# Point defects in crystals that contain molybdenum: calculated outward shift of the neighbours and maximum shift of a host atom

For 11 point defects in crystals that contain molybdenum, the outward shift of the neighbours and maximum shift of a host atom given in the table were obtained from PBE calculations performed with VASP 6.6.1.

```json
[
  {"crystal": "MoS2", "crystal structure": "–", "defect": "S vacancy, sheet, cell of 35 atoms", "mean outward shift of neighbours (Å)": -0.005, "max. shift of a host atom (Å)": 0.08},
  {"crystal": "MoSnO4", "crystal structure": "Cmmm", "defect": "Mo vacancy, cell of 23 atoms", "mean outward shift of neighbours (Å)": 0.202, "max. shift of a host atom (Å)": 0.34},
  {"crystal": "TaMoN2", "crystal structure": "P3m1", "defect": "Mo vacancy (site 1 of 2), cell of 31 atoms", "mean outward shift of neighbours (Å)": 0.046, "max. shift of a host atom (Å)": 0.16},
  {"crystal": "VCo2MoSi2", "crystal structure": "P-4m2", "defect": "V-on-Mo antisite, cell of 24 atoms", "mean outward shift of neighbours (Å)": -0.014, "max. shift of a host atom (Å)": 0.02},
  {"crystal": "Re2MoO9", "crystal structure": "Cmmm", "defect": "O vacancy (site 4 of 4), cell of 23 atoms", "mean outward shift of neighbours (Å)": 0.104, "max. shift of a host atom (Å)": 0.10},
  {"crystal": "Mo3Si", "crystal structure": "Pm-3n", "defect": "Mo-on-Si antisite, cell of 32 atoms", "mean outward shift of neighbours (Å)": 0.033, "max. shift of a host atom (Å)": 0.03},
  {"crystal": "TaMoN", "crystal structure": "P4/nmm", "defect": "Mo vacancy, cell of 23 atoms", "mean outward shift of neighbours (Å)": 0.007, "max. shift of a host atom (Å)": 0.05},
  {"crystal": "MoSiC2", "crystal structure": "R3m", "defect": "C vacancy (4-fold site), cell of 27 atoms", "mean outward shift of neighbours (Å)": 0.022, "max. shift of a host atom (Å)": 0.57},
  {"crystal": "W3Mo5", "crystal structure": "Pmmm", "defect": "W vacancy (next to 6 Mo and 2 W), cell of 31 atoms", "mean outward shift of neighbours (Å)": -0.023, "max. shift of a host atom (Å)": 0.03},
  {"crystal": "W3MoSi8", "crystal structure": "Cmmm", "defect": "Mo-on-W antisite (site 1 of 2), cell of 36 atoms", "mean outward shift of neighbours (Å)": -0.003, "max. shift of a host atom (Å)": 0.00},
  {"crystal": "MgMo2P2O10", "crystal structure": "P1", "defect": "Mo vacancy (site 2 of 2), cell of 29 atoms", "mean outward shift of neighbours (Å)": 0.166, "max. shift of a host atom (Å)": 1.93}
]
```

Across the table, the outward shift of the neighbours generally follows the maximum shift of a host atom: where the maximum shift of a host atom is larger, the outward shift of the neighbours is usually larger too. For the C vacancy in MoSiC2 and the O vacancy in Re2MoO9 the tendency does not hold. With 0.57 Å, the maximum shift of a host atom of the C vacancy in MoSiC2 is larger than the 0.10 Å of the O vacancy in Re2MoO9, yet its outward shift of the neighbours, 0.022 Å, is smaller than 0.104 Å.

An additional exception appears for the S vacancy in MoS2 and the Mo-on-Si antisite in Mo3Si, where the larger maximum shift of a host atom belongs to the S vacancy in MoS2 (0.08 Å, as opposed to 0.03 Å) even though the outward shift of the neighbours of the S vacancy in MoS2 is smaller (-0.005 Å compared with 0.033 Å). Averaged over the 3 crystals that contain oxygen, the maximum shift of a host atom is 0.79 Å, compared with 0.12 Å for the others. The largest maximum shift of a host atom in the table is found for the Mo vacancy in MgMo2P2O10, at 1.93 Å, and the smallest for the Mo-on-W antisite in W3MoSi8, at 0.00 Å.